# Calculated longitudinal speed of sound and elastic constant C12 of crystals that contain germanium

Here we have 10 crystals that contain germanium. For each one, the longitudinal speed of sound and elastic constant C12 were calculated with PBEsol in Quantum ESPRESSO.

```
crystal	longitudinal speed of sound (km/s)	C12 (GPa)
GeSnTe2 (P4/mmm)	3.92	57.34
GeSn (zinc blende)	4.12	38.34
Sr3GeSe4 (Pm-3m)	4.22	14.64
GeSnS2 (P4/mmm)	4.76	73.10
Li2CuGe (F-43m)	5.16	51.52
Si2GeSn (P-4m2)	5.52	23.86
TiNiGe (half-Heusler)	6.44	108.92
Be2Ge (antifluorite)	6.48	76.40
GeSn3O8 (R-3)	7.10	161.24
TiGeO3 (cubic perovskite)	7.98	123.32
```

The longitudinal speed of sound and the elastic constant C12 tend to move together. A higher longitudinal speed of sound usually comes with a higher elastic constant C12. There can be exceptions. Si2GeSn and GeSnTe2 break the pattern. The longitudinal speed of sound of Si2GeSn is higher: 5.52 km/s against 3.92 km/s. But its elastic constant C12 is lower: 23.86 GPa against 57.34 GPa.